## Table of density, bulk modulus, Poisson's ratio and elastic constant C13 for crystals that contain nitrogen

Each row of the table corresponds to one of 13 crystals that contain nitrogen and gives its density, bulk modulus, Poisson's ratio and elastic constant C13. The values were calculated with SevenNet-0 using SevenNet.

```
crystal,structure,density (g/cm³),bulk modulus (GPa),Poisson's ratio,C13 (GPa)
Sc3Al2InN6,P3m1,3.973,150,0.340,118.77
Sr2NF,R-3m,4.463,56,0.296,32.65
YSc2N3,P-3m1,4.838,190,0.268,119.40
Sc3GaN4,R-3m,4.936,212,0.293,130.46
YGa4N5,R-3m,6.722,227,0.356,145.04
TiMoN2,R-3m,7.432,433,0.400,393.67
VMo2N,P6_3/mmc,8.549,317,0.444,225.99
CrMo2N,P6_3/mmc,8.797,269,0.451,164.81
Hf2SeN2,P-3m1,10.212,165,0.354,113.53
ZrWN,P3m1,11.375,203,0.349,157.16
Ta2NbN3,P-6,11.804,292,0.378,237.07
Hf3TaW2N6,P-6,13.837,232,0.384,200.40
Ta6CN2,P312,15.125,281,0.371,232.39
```

Looking at the bulk modulus and the elastic constant C13 side by side, the two tend to increase together: a higher bulk modulus mostly comes with a higher elastic constant C13. Set against ZrWN, Sc3GaN4 breaks the pattern: with 212 GPa its bulk modulus is higher than the 203 GPa of ZrWN, but with 130.46 GPa its elastic constant C13 is lower than the 157.16 GPa of ZrWN.